This table holds calculated values of work function and density of states near the Fermi level for 9 films that contain arsenic. The calculations used r2SCAN and were run in the unnamed plane-wave code. Structures used here come from earlier relaxations with PBEsol.

| crystal | crystal structure | film | work function (eV) | DOS within 0.2 eV of the Fermi level (states/eV per atom) |
|---|---|---|---|---|
| La2Al2GaAs(010) | Imm2 | 6.5 Å | 3.21 | 0.52 |
| GaAl3As4(11-20) | P-3m1 | 9.3 Å | 5.40 | 0.32 |
| Ni4BiAs3(100) | Imm2 | 5.5 Å | 4.61 | 0.43 |
| Mn3As2(010) | C2/m | 3.5 Å | 4.32 | 0.69 |
| GaIn2AsN2(010) | Imm2 | 5.6 Å | 4.32 | 0.19 |
| ZrNi4As2(001) | P4_2/mnm | 3.7 Å | 4.59 | 0.89 |
| NiAs(010) | Cmc2_1 | 10.8 Å | 4.97 | 0.46 |
| Ni2AsP(11-20) | P-6m2 | 7.0 Å | 5.18 | 0.55 |
| Mo5As4(110) | I4/m | 13.5 Å | 4.18 | 0.51 |

Sorting the crystals by density of states near the Fermi level gives no recognizable pattern in the work function. A similar density of states near the Fermi level does not guarantee a similar work function. La2Al2GaAs(010) and Mo5As4(110) have densities of states near the Fermi level of 0.52 states/eV per atom and 0.51 states/eV per atom but work functions of 3.21 eV and 4.18 eV.